Crystals that contain barium: minimum direct gaps

For 8 crystals that contain barium, the minimum direct gaps were calculated with WC, using FLEUR, and the results are collected in the following table. All structures were first relaxed with HSE06, and the calculations were then performed on them. Of the quantities listed, only the mean atomic mass is obtained from the formula rather than from the calculations.

```
crystal    structure  minimum direct gap (eV)  mean atomic mass (u)
BaSrO2        P4/mmm                      2.1                  64.2
BaBiO3           R-3                      1.3                  78.9
Ba2SnO4       I4/mmm                      3.2                  65.3
Ba5TeSe4        I4/m                      1.9                 113.0
BaTiO3          Amm2                      2.8                  46.6
Ba2HfTiO6     P4/mmm                      2.0                  59.7
Ba2LaNbO6       C2/m                      3.3                  60.2
BaBr2       fluorite                      4.7                  99.0
```

The minimum direct gap is largest for BaBr2, at 4.7 eV, and smallest for BaBiO3, at 1.3 eV. Knowing the minimum direct gap of a crystal in this table does not allow a reliable estimate of its mean atomic mass.